### Minimum direct gap, ionisation energy and electron affinity of films with (11-20) faces that contain nitrogen

Here we present minimum direct gap, ionisation energy and electron affinity for 13 films with (11-20) faces that contain nitrogen, all calculated with PBE in Quantum ESPRESSO 7.5.

| crystal | crystal structure | film | minimum direct gap (eV) | ionisation energy (eV) | electron affinity (eV) |
|---|---|---|---|---|---|
| Ga2In2SbAsN2(11-20) | – | 8 Å, Sb at the surface | 0.429 | 4.844 | 4.42 |
| InN(11-20) | – | 7 Å, In at the surface | 0.619 | 5.356 | 4.84 |
| In2PN(11-20) | P3m1 | 5.8 Å | 0.636 | 5.176 | 4.62 |
| MgAl2N2(11-20) | R-3m | 9.1 Å | 1.049 | 4.018 | 3.19 |
| Al3In2N5(11-20) | – | 8 Å, In at the surface | 1.112 | 4.910 | 3.95 |
| ZnSiN2(11-20) | P3m1 | 4.6 Å | 1.141 | 5.607 | 4.47 |
| Al5Ga3In2N10(11-20) | – | 8 Å, In at the surface | 1.335 | 5.173 | 3.91 |
| GaAlN2(11-20) | R3m | 4.7 Å | 1.377 | 5.336 | 4.01 |
| MgSiN2(11-20) | P3m1 | 7.8 Å | 1.709 | 4.815 | 3.11 |
| Sc2Al3N5(11-20) | – | 8 Å, Sc at the surface | 1.957 | 3.701 | 1.77 |
| AlN(11-20) | wurtzite | 4.7 Å | 2.021 | 5.358 | 3.34 |
| Al5Ga3B2N10(11-20) | – | 8 Å, B at the surface | 2.111 | 5.299 | 3.19 |
| Al3Ga2N5(11-20) | – | 8 Å, Ga at the surface | 2.330 | 5.915 | 3.58 |

- The minimum direct gap and the electron affinity broadly move in opposite directions: where the minimum direct gap is larger, the electron affinity is mostly smaller.
- An exception appears for GaAlN2(11-20) and MgAl2N2(11-20), where GaAlN2(11-20) has the larger minimum direct gap (1.377 eV against 1.049 eV) but a larger electron affinity (4.01 eV against 3.19 eV).
- Among these crystals, Al3Ga2N5(11-20) has the largest minimum direct gap (2.330 eV) and Ga2In2SbAsN2(11-20) the smallest (0.429 eV).